**Mean nearest-neighbour distance, surface energy, electron affinity and ionisation energy of films that contain gallium**

What follows are calculated mean nearest-neighbour distance, surface energy, electron affinity and ionisation energy for 15 films that contain gallium. I did the calculations in the unnamed plane-wave code at the PBE level.

```
crystal               crystal structure    film  mean nearest-neighbour distance (Å)  surface energy (J/m²)  electron affinity (eV)  ionisation energy (eV)
GaIn4Bi5(100)                     I-4m2   4.8 Å                               2.8844                  0.216                     3.9                   4.387
GaCuS2(100)                      Pmn2_1   3.8 Å                               2.2173                  0.235                     4.1                   5.179
GaInSb2(11-20)                     P3m1   4.5 Å                               2.6879                  0.278                     3.7                   5.042
Ga2S3(11-20)                       R-3c   9.3 Å                               2.3102                  0.301                     5.6                   6.325
AlGa2In3As3P3(10-10)               P31m  12.3 Å                               2.4616                  0.352                     3.9                   4.955
AlGaBAs3(11-20)                    P3m1   3.8 Å                               2.2115                  0.369                     3.9                   5.482
GaBP2(11-20)                       P3m1   7.1 Å                               2.0409                  0.449                     4.2                   5.180
Al2Ga2Sb3As(11-20)                  R3m  10.8 Å                               2.5987                  0.468                     4.1                   4.759
GaAlSb2(11-20)                      R3m   8.8 Å                               2.6788                  0.492                     4.0                   4.697
Ga2In3As2P3(010)                     Cm   8.3 Å                               2.4533                  0.517                     3.9                   5.098
GaP(10-10)                     wurtzite  16.8 Å                               2.3550                  0.646                     3.8                   5.223
Al4GaP5(100)                       Imm2   3.9 Å                               2.3006                  0.687                     3.7                   5.972
Al2GaAs2P(010)                       Cm  10.0 Å                               2.3985                  0.723                     4.4                   5.314
Al2Ga3AsP4(11-20)                   R3m   5.9 Å                               2.3714                  0.810                     5.0                   5.474
AlGaO3(11-20)                       R-3   4.9 Å                               1.8452                  1.481                     4.7                   6.741
```

AlGaO3(11-20) comes out on top in ionisation energy at 6.741 eV, while GaIn4Bi5(100) sits at the bottom with 4.387 eV. There is a loose tendency for crystals with a higher ionisation energy to have a smaller mean nearest-neighbour distance. Compare Ga2S3(11-20) with GaBP2(11-20). The ionisation energy of Ga2S3(11-20) is 6.325 eV, that of GaBP2(11-20) 5.180 eV, but the mean nearest-neighbour distance of Ga2S3(11-20), 2.3102 Å, is larger than that of GaBP2(11-20), 2.0409 Å.